## Results for crystals of space group Imm2 that contain oxygen, volume per atom, minimum direct gap and effective electron mass

Below are volume per atom, minimum direct gap and effective electron mass for 10 crystals of space group Imm2 that contain oxygen. Every value comes from LDA calculations done in VASP 6.6.1.

\begin{tabular}{lrrr}
\hline
crystal & volume per atom (Å³) & minimum direct gap (eV) & electron mass (mₑ) \\
\hline
SrCaPb2O6 & 14.01 & 0.69 & 0.39 \\
BaSrZr2O6 & 13.85 & 3.58 & 0.65 \\
BaSrHf2O6 & 13.53 & 3.91 & 0.58 \\
SrCaZr2O6 & 13.02 & 3.69 & 0.70 \\
SrCaHf2O6 & 12.72 & 4.05 & 0.64 \\
SrCaSn2O6 & 12.58 & 2.44 & 0.38 \\
MgZn2O3 & 11.44 & 1.52 & 0.24 \\
LaAl2BiO6 & 10.54 & 3.23 & 0.34 \\
LaLuAl2O6 & 10.10 & 4.40 & 0.88 \\
LaScAl2O6 & 9.96 & 3.67 & 1.59 \\
\hline
\end{tabular}

Knowing the minimum direct gap of a crystal here says little about its volume per atom. Those that contain lanthanum, 3 in number, average a volume per atom of 10.20 Å³. For the other crystals the mean is 13.02 Å³.